Calculated values of layer spacing, mean nearest-neighbour distance and interlayer binding energy for sheets that contain tellurium

The following table gives the layer spacing, mean nearest-neighbour distance and interlayer binding energy for 8 sheets that contain tellurium. These values come from SevenNet-l3i5+D3(BJ) calculations carried out in SevenNet.

```
crystal                                form  layer spacing (Å)  mean nearest-neighbour distance (Å)  binding energy of the two layers (J/m²)
BiSbTe2Se           turned 180°, Te over Sb             10.149                               3.0105                                    0.378
In2TeSe             turned 180°, Se over Te              9.535                               2.7603                                    0.162
Sb2Te2Se   turned 180°, Se over a deeper Te             10.006                               2.9468                                    0.370
Bi2Te3              turned 180°, Te over Te             11.489                               3.0939                                    0.216
Sb2TeSe2            turned 180°, Se over Sb              9.728                               2.9052                                    0.404
GaInTe2             turned 180°, Te over Te              9.442                               2.6975                                    0.175
Bi2TeSe2               parallel, Se over Te              9.840                               2.9468                                    0.401
MoTeSe              turned 180°, Se over Te              6.923                               2.6004                                    0.452
```

- MoTeSe has the highest interlayer binding energy in the table, and In2TeSe has the lowest interlayer binding energy.
- No systematic trend connects the interlayer binding energy with the layer spacing in the table.
- Averaged over the 3 crystals that contain antimony, the interlayer binding energy is 0.384 J/m², against 0.281 J/m² for the other crystals.